Outward shift of the neighbours, gap between filled and empty levels, maximum shift of a host atom and defect formation energy of sulfur vacancies

The table lists the outward shift of the neighbours, gap between filled and empty levels, maximum shift of a host atom and defect formation energy of 16 sulfur vacancies, calculated with r2SCAN in VASP.

| crystal | crystal structure | defect | mean outward shift of neighbours (Å) | gap between filled and empty levels (eV) | max. shift of a host atom (Å) | defect formation energy (eV) |
|---|---|---|---|---|---|---|
| PbS | rock salt | S vacancy, cell of 31 atoms | -0.063 | 0.000 | 0.1 | 1.06 |
| PbSnS2 | Pmmm | S vacancy (next to 6 Pb), cell of 23 atoms | -0.087 | 0.000 | 0.1 | 2.39 |
| ZrSeS | Imma | S vacancy, cell of 23 atoms | 0.330 | 0.000 | 0.4 | 3.40 |
| Hf2Sn2SeS7 | Cm | S vacancy (site 4 of 5), cell of 23 atoms | 0.229 | 0.000 | 0.4 | 1.88 |
| SnS2 | Fd-3m | S vacancy, cell of 23 atoms | -0.003 | 0.221 | 0.6 | 1.58 |
| Zn2Hg2SeS3 | P3m1 | S vacancy (next to 1 Hg and 3 Zn), cell of 31 atoms | -0.149 | 0.514 | 1.7 | 2.10 |
| Al4TeSeS2 | – | S vacancy (site 2 of 2), sheet, cell of 31 atoms | -0.257 | 1.276 | 0.5 | 3.48 |
| MgS | rock salt | S vacancy, cell of 31 atoms | -0.066 | 1.746 | 0.1 | 1.45 |
| Mg2SeS | R3m | S vacancy (site 2 of 2), cell of 31 atoms | -0.138 | 1.801 | 0.3 | 4.95 |
| MgCdS2 | R-3m | S vacancy, cell of 27 atoms | -0.188 | 1.835 | 0.6 | 2.95 |
| Mg3Zn5S8 | Pm | S vacancy (site 6 of 8), cell of 31 atoms | -0.164 | 1.959 | 0.6 | 4.30 |
| Mg4TeSe2S | Cm | S vacancy, cell of 31 atoms | -0.176 | 2.130 | 0.3 | 4.78 |
| Zn3SeS2 | C222_1 | S vacancy (site 2 of 2), cell of 23 atoms | -0.085 | 2.163 | 0.7 | 4.01 |
| Zn2Cd2SeS3 | Pm | S vacancy (site 3 of 3), cell of 31 atoms | -0.277 | 2.199 | 0.7 | 2.42 |
| Zn2SeS | P-4m2 | S vacancy, cell of 31 atoms | -0.223 | 2.317 | 0.6 | 4.12 |
| MgSO4 | Cmcm | S vacancy, cell of 35 atoms | -0.409 | 4.586 | 1.1 | 9.90 |

In most pairs of crystals, the one with the larger gap between filled and empty levels also has the higher defect formation energy. The trend fails for the S vacancy in MgS against the S vacancy in ZrSeS. With the larger gap between filled and empty levels (1.746 eV against 0.000 eV), the S vacancy in MgS has the lower defect formation energy (1.45 eV against 3.40 eV). Of all entries, the S vacancy in MgSO4 has the highest defect formation energy, at 9.90 eV, while the S vacancy in PbS has the lowest, at 1.06 eV. Defects are neutral, and the pure elements serve as the source and sink of atoms.